**Elastic constant C12, elastic constant C44 and mean nearest-neighbour distance of crystals that contain lanthanum**

For 14 crystals that contain lanthanum, the elastic constant C12, elastic constant C44 and mean nearest-neighbour distance below were computed with MACE-MPA-0 using MACE.

```
crystal      structure  C12 (GPa)  C44 (GPa)  mean nearest-neighbour distance (Å)
LaCr2BO6           R32        146      31.66                                1.772
La2TiPbO6          R-3        116      30.27                                2.125
LaTiSO6           P312        107      55.70                                1.833
LaIn2BiO6        P-3m1        100      57.46                                2.195
LaEuO3            P3m1         96      50.58                                2.400
LaSnB12         P4/mmm         90      49.02                                1.879
LaRu3As2        P6/mmm         87      65.08                                2.635
La3InN           Pm-3m         42      33.57                                2.770
La2TlCdAg4      P4/mmm         41      15.40                                3.152
LaCd2Ge2         P-3m1         41      22.56                                2.846
LaInAu           P-62m         38      39.94                                3.043
Li2LaGa        Heusler         34      27.49                                2.975
La3Pb       Cu3Au type         30      30.45                                3.589
LaSe         rock salt         20      17.99                                3.050
```

Where the elastic constant C12 is higher, the mean nearest-neighbour distance tends to be smaller. Compare La2TlCdAg4 and Li2LaGa: the elastic constant C12 is 41 GPa against 34 GPa, so higher for La2TlCdAg4, but the mean nearest-neighbour distance of La2TlCdAg4, 3.152 Å, is larger than the 2.975 Å of Li2LaGa.

A further exception concerns LaIn2BiO6 and LaSnB12. Although the elastic constant C12 of LaIn2BiO6 is higher (100 GPa against 90 GPa), its mean nearest-neighbour distance is larger (2.195 Å against 1.879 Å). La3Pb has the largest mean nearest-neighbour distance in the table, 3.589 Å, and LaCr2BO6 the smallest, 1.772 Å.